Density and volume per atom of crystals of space group P4/mmm that contain molybdenum

This table lists 6 crystals of space group P4/mmm that contain molybdenum. For each one it gives the density and volume per atom. All values were calculated with PBE in CP2K.

| crystal | density (g/cm³) | volume per atom (Å³) |
|---|---|---|
| La2Al8Mo | 4.170 | 21.3 |
| W3MoS12 | 4.199 | 25.5 |
| W3MoSe12 | 5.468 | 30.3 |
| W2MoO9 | 6.068 | 13.9 |
| W3MoO12 | 6.293 | 13.8 |
| CoMo | 9.896 | 13.0 |

- The volume per atom and the density mostly pull in opposite directions. The crystals with the larger volume per atom tend to have the lower density.
- Here's an exception. The volume per atom of W3MoSe12, 30.3 Å³, is larger than the 21.3 Å³ of La2Al8Mo. Even so, the density of W3MoSe12 is higher: 5.468 g/cm³, where La2Al8Mo has 4.170 g/cm³.
- Here is the reason W3MoSe12 beats La2Al8Mo in density. The atoms of W3MoSe12 are heavier on average, 100 u versus 54 u. Its volume per atom is larger, yes. But the mass term wins.
- For the density, the two ends are CoMo at 9.896 g/cm³ and La2Al8Mo at 4.170 g/cm³.
- In the series W3MoO12 6.293 g/cm³, W3MoS12 4.199 g/cm³, W3MoSe12 5.468 g/cm³, only one element changes, going down the group. The density doesn't follow a simple trend here.